The table lists the effective electron mass and density of 6 crystals of space group Pmm2 that contain oxygen, calculated with r2SCAN in VASP.

\begin{tabular}{lrr}
\hline
crystal & electron mass (mₑ) & density (g/cm³) \\
\hline
Sr2ZrHfO6 & 0.534 & 6.381 \\
ZnCdSnO3 & 0.397 & 5.493 \\
Ta2O5 & 0.587 & 8.409 \\
Sr2HfTiO6 & 1.341 & 6.346 \\
ZrSnPb2O6 & 0.353 & 8.400 \\
BaSrTi2O6 & 0.697 & 5.551 \\
\hline
\end{tabular}

In this table, density and effective electron mass show no clear relation.